A table of ionisation energy, electron affinity and minimum direct gap for films that contain calcium

The table lists the ionisation energy, electron affinity and minimum direct gap of 11 films that contain calcium, calculated with LDA in VASP. The calculations used crystal structures that had been relaxed beforehand with PBEsol.

| crystal | crystal structure | film | ionisation energy (eV) | electron affinity (eV) | minimum direct gap (eV) |
|---|---|---|---|---|---|
| CaMoO4(001) | – | 8 Å, O at the surface | 7.8 | 4.456 | 3.3 |
| Ca3Mo3Se4O8(001) | – | 8 Å, Se at the surface | 5.9 | 5.008 | 0.9 |
| BaCaZr2O6(100) | Imm2 | 11.7 Å | 5.8 | 2.031 | 3.9 |
| CaPbS2(11-20) | R-3m | 4.1 Å | 5.2 | 2.697 | 2.5 |
| Ca2SbCl(11-20) | P3m1 | 11.4 Å | 4.2 | 3.077 | 1.1 |
| SrCaH4(010) | Pmc2_1 | 6.9 Å | 4.2 | 1.510 | 2.7 |
| CaAgSb(010) | Pnma | 9.1 Å | 3.9 | 3.606 | 0.3 |
| CaH2(110) | fluorite | 5.7 Å | 3.3 | 2.169 | 1.1 |
| CaLiP(10-10) | P-62m | 12.0 Å | 3.1 | 2.168 | 0.9 |
| Sr2Ca2SiGe(100) | Pmn2_1 | 9.8 Å | 3.1 | 2.866 | 0.2 |
| CaMgSi(001) | Pnma | 4.1 Å | 2.8 | 2.420 | 0.5 |

BaCaZr2O6(100) has the largest minimum direct gap in the table, 3.9 eV, and Sr2Ca2SiGe(100) has the smallest, 0.2 eV. As a tendency, the minimum direct gap increases with the ionisation energy, so crystals with a higher ionisation energy mostly show a larger minimum direct gap. The tendency does not hold for Ca3Mo3Se4O8(001) and SrCaH4(010). Although the ionisation energy of Ca3Mo3Se4O8(001) is higher (5.9 eV against 4.2 eV), its minimum direct gap is smaller (0.9 eV against 2.7 eV). For the 3 crystals that contain oxygen, the mean minimum direct gap comes to 2.7 eV. The remaining crystals have a mean of 1.2 eV.